**Calculated values: band gap, ionisation energy and electron affinity of films with (100) faces**

Calculation setup: PBE+D3(BJ), code GPAW. The table gives band gap, ionisation energy and electron affinity for 16 films with (100) faces. Structures were not relaxed at this level but taken from a PBEsol relaxation.

| crystal | crystal structure | film | band gap (eV) | ionisation energy (eV) | electron affinity (eV) |
|---|---|---|---|---|---|
| Al5AsP4(100) | I-4 | 4.4 Å | 0.177 | 5.154 | 4.976 |
| Mg4ZnO5(100) | – | 13 Å, Mg at the surface | 0.222 | 4.270 | 4.048 |
| Al2InAsP2(100) | Imm2 | 6.0 Å | 0.493 | 5.398 | 4.905 |
| Ga2InAs2P(100) | I-4m2 | 8.1 Å | 0.929 | 4.809 | 3.880 |
| Cd2Hg3Te4Se(100) | Imm2 | 9.1 Å | 0.932 | 5.092 | 4.160 |
| In2Te5(100) | I4/m | 12.0 Å | 0.932 | 5.083 | 4.150 |
| In2CuAgS4(100) | I-4 | 11.2 Å | 0.979 | 4.993 | 4.014 |
| GaIn2P3(100) | I-4m2 | 4.0 Å | 1.535 | 5.331 | 3.796 |
| SnO2(100) | rutile | 4.8 Å | 1.817 | 7.785 | 5.968 |
| MgPbO2(100) | P4/nmm | 4.0 Å | 1.837 | 4.601 | 2.764 |
| GeO2(100) | rutile | 11.1 Å | 1.931 | 8.143 | 6.212 |
| GaInO3(100) | C2/m | 6.4 Å | 1.954 | 6.836 | 4.882 |
| Zn3Se2S(100) | Cmc2_1 | 17.6 Å | 2.010 | 5.801 | 3.791 |
| Ga2O3(100) | C2/m | 17.9 Å | 2.190 | 7.154 | 4.965 |
| GeSnO4(100) | P-42_1m | 4.6 Å | 2.497 | 8.213 | 5.716 |
| SiGeO4(100) | Cmmm | 6.1 Å | 3.136 | 8.056 | 4.919 |

Of all entries, GeSnO4(100) has the highest ionisation energy, at 8.213 eV. Mg4ZnO5(100) has the lowest, at 4.270 eV. There is a positive tendency between ionisation energy and electron affinity. Where the ionisation energy is higher, the electron affinity is mostly larger too.

Zn3Se2S(100) goes against this: its ionisation energy is higher than that of In2Te5(100) (5.801 eV against 5.083 eV), yet its electron affinity is smaller (3.791 eV against 4.150 eV). 3 of the crystals contain germanium. Their mean ionisation energy is 8.137 eV, compared with 5.562 eV for the rest.